On the isotopically pure lattice thermal conductivity at 300 K and Debye temperature of crystals that contain germanium

For 8 crystals that contain germanium, the isotopically pure lattice thermal conductivity at 300 K and Debye temperature were calculated with PET-OMat-S+D3(BJ) using UPET, and the results are gathered in the following table.

<table>
<tr><th>crystal</th><th>lattice thermal conductivity at 300 K, single isotopes (W/(m K))</th><th>elastic Debye temperature (K)</th></tr>
<tr><td>SiGeO4 (Cmmm)</td><td>51.20</td><td>855.65</td></tr>
<tr><td>Ca6GeO8 (Fm-3m)</td><td>9.14</td><td>620.94</td></tr>
<tr><td>Sr6GeO8 (Fm-3m)</td><td>4.47</td><td>441.91</td></tr>
<tr><td>LiGeBS4 (I-4)</td><td>7.87</td><td>360.04</td></tr>
<tr><td>TiPdGe (half-Heusler)</td><td>29.65</td><td>355.70</td></tr>
<tr><td>LiGeBSe4 (I-4)</td><td>4.61</td><td>229.35</td></tr>
<tr><td>MgCu2GeTe4 (I-42m)</td><td>3.73</td><td>198.86</td></tr>
<tr><td>Cu2HgGeTe4 (I-42m)</td><td>2.02</td><td>179.47</td></tr>
</table>

Looking across the table, the Debye temperature is mostly higher where the isotopically pure lattice thermal conductivity at 300 K is higher, even if this does not hold for every pair of crystals. An exception can be seen in TiPdGe compared with Sr6GeO8, since TiPdGe has a higher isotopically pure lattice thermal conductivity at 300 K (29.65 W/(m K) as opposed to 4.47 W/(m K)) but a lower Debye temperature (355.70 K as opposed to 441.91 K). Within this set, SiGeO4 has the highest Debye temperature, at 855.65 K, whereas Cu2HgGeTe4 has the lowest Debye temperature, at 179.47 K. Taken as a group, the 3 crystals that contain oxygen show a mean Debye temperature of 639.50 K, compared with 264.68 K for the others.